# Comparison of bismuth-doped crystals that contain sulfur by change in volume per atom and distance to the site's neighbours

The table below lists the change in volume per atom and distance to the site's neighbours of 8 bismuth-doped crystals that contain sulfur. All values were calculated with GFN1-xTB in tblite 0.8.0.

\begin{tabular}{lrrrr}
\hline
crystal & crystal structure & defect & change in volume (\%) & mean distance to neighbours (Å) \\
\hline
WMo3Se7S & P3m1 & Bi-doped, cell of 36 atoms & 0.2 & 3.05 \\
W3MoSe5S3 & P3m1 & Bi-doped, cell of 36 atoms & 0.5 & 3.00 \\
WMoSe3S & P3m1 & Bi-doped, cell of 24 atoms & 3.0 & 2.99 \\
WSeS & P3m1 & Bi-doped, cell of 36 atoms & 0.8 & 2.88 \\
W2Mo2Se7S & P3m1 & Bi-doped, cell of 36 atoms & 3.3 & 2.73 \\
NbW2MoS8 & P3m1 & Bi-doped, cell of 36 atoms & 3.8 & 2.64 \\
TiS2 & I4\_1/amd & Bi-doped, cell of 24 atoms & 2.6 & 2.56 \\
Be4Se3S & P-43m & Bi-doped, cell of 32 atoms & 3.8 & 2.43 \\
\hline
\end{tabular}

Of all entries, Bi-doped WMo3Se7S has the largest distance to the site's neighbours (3.05 Å) and Bi-doped Be4Se3S has the smallest distance to the site's neighbours (2.43 Å). Looking down the table, you will see that a smaller change in volume per atom mostly comes with a larger distance to the site's neighbours, although not in every case. Bi-doped W2Mo2Se7S runs against this trend. Its distance to the site's neighbours is larger than that of Bi-doped TiS2 (2.73 Å against 2.56 Å), yet its change in volume per atom is larger (3.3 % against 2.6 %). If you separate out the 5 crystals that contain molybdenum, their mean distance to the site's neighbours comes to 2.88 Å. The remaining crystals have a mean of 2.62 Å. The distance to the site's neighbours barely separates Bi-doped W3MoSe5S3 from Bi-doped WMoSe3S, 3.00 Å against 2.99 Å, while the change in volume per atom does: 0.5 % for Bi-doped W3MoSe5S3 and 3.0 % for Bi-doped WMoSe3S.